This table holds density of states near the Fermi level, substitution energy and distance to the site's neighbours of 14 point defects in crystals that contain aluminium. Each value is an r2SCAN result from the unnamed code.

| crystal | crystal structure | defect | DOS within 0.4 eV of the Fermi level (states/eV per atom) | substitution energy (eV) | mean distance to neighbours (Å) |
|---|---|---|---|---|---|
| Ti2AlN | P6_3/mmc | Nb-doped, cell of 32 atoms | 0.414 | 0.9 | 2.156 |
| AlCo | CsCl type | Ni-doped, cell of 32 atoms | 0.496 | 0.0 | 2.460 |
| AlRh | CsCl type | Co-doped, cell of 32 atoms | 0.311 | 1.4 | 2.535 |
| Al4CoAg | R-3m | Pd-doped, cell of 24 atoms | 0.437 | −1.2 | 2.556 |
| MnAl2FeRh4 | P4/mmm | Zn-doped, cell of 32 atoms | 0.220 | 1.6 | 2.619 |
| AlCuPt2 | P4/mmm | Si-doped, cell of 32 atoms | 0.206 | 1.3 | 2.682 |
| Al3Ni2 | P-3m1 | Sn-doped, cell of 30 atoms | 0.253 | 0.8 | 2.742 |
| Nb4Al3 | P6/mmm | Zn-doped, cell of 28 atoms | 0.728 | 0.2 | 2.806 |
| TiNbAl6 | C2/m | Ga-doped, cell of 24 atoms | 0.300 | 0.1 | 2.815 |
| Al12CuRu | Amm2 | Cd-doped, cell of 56 atoms | 0.373 | 0.6 | 2.919 |
| Al | fcc | Sb-doped, cell of 36 atoms | 0.363 | 1.3 | 2.930 |
| AlAu4 | R-3m | In-doped, cell of 35 atoms | 0.285 | 0.9 | 2.939 |
| Nb2AlC | P6_3/mmc | Pb-doped, cell of 32 atoms | 0.359 | 1.2 | 3.030 |
| CaAl2Ni3 | P6/mmm | Zr-doped, cell of 36 atoms | 0.462 | −0.2 | 3.079 |

Density of states near the Fermi level and substitution energy tend to move in opposite directions. A higher density of states near the Fermi level usually comes with a lower substitution energy. Nb-doped Ti2AlN and Ga-doped TiNbAl6 go against this. Nb-doped Ti2AlN has the higher density of states near the Fermi level (0.414 states/eV per atom against 0.300 states/eV per atom), yet its substitution energy is higher: 0.9 eV against 0.1 eV. Of all entries, Zn-doped MnAl2FeRh4 shows the highest substitution energy (1.6 eV) and Pd-doped Al4CoAg the lowest (−1.2 eV).

All defects here are neutral, and atoms are exchanged with the pure elements.